# Table of static permittivity, band gap, elastic constant C44 and minimum optical phonon frequency for crystals of space group R3

Calculations with PBEsol in VASP provided the static permittivity, band gap, elastic constant C44 and minimum optical phonon frequency of the 14 crystals of space group R3 in the table.

```
crystal    static relative permittivity  band gap (eV)  C44 (GPa)  min. optical phonon at Γ (cm⁻¹)
TiPbBi2O6                            42          2.020       23.1                               77
ScAlGa2S6                            24          1.448       27.9                               80
Sc2AlGaS6                            24          1.460       23.7                               82
Li2TaSbO6                            23          3.116      124.1                              169
Li2TiWO6                             22          3.595       25.0                              175
Zr3Si3N8                             21          2.419       66.7                              112
Mg2HfTiO6                            16          3.800       75.4                              168
KHgAs3O6                             13          1.479        7.7                               51
AlIn3O6                              13          1.713       72.2                              133
NaHgAs3O6                            12          1.523        3.2                               54
Al3InO6                              12          3.678      105.1                              176
LiHgAs3O6                            10          2.057        7.7                               54
ScAl5N6                              10          3.775      106.0                              182
Al5GaN6                               9          3.689      106.4                              199
```

The highest elastic constant C44 in the table is found for Li2TaSbO6, with 124.1 GPa. The lowest elastic constant C44 is that of NaHgAs3O6, with 3.2 GPa. In general, the elastic constant C44 is higher where the minimum optical phonon frequency is higher. Although the minimum optical phonon frequency of Li2TiWO6 (175 cm⁻¹) is higher than that of AlIn3O6 (133 cm⁻¹), the elastic constant C44 of Li2TiWO6 (25.0 GPa) is lower than that of AlIn3O6 (72.2 GPa). The mean elastic constant C44 is 6.2 GPa over the 3 entries that contain arsenic and 68.7 GPa over all other entries.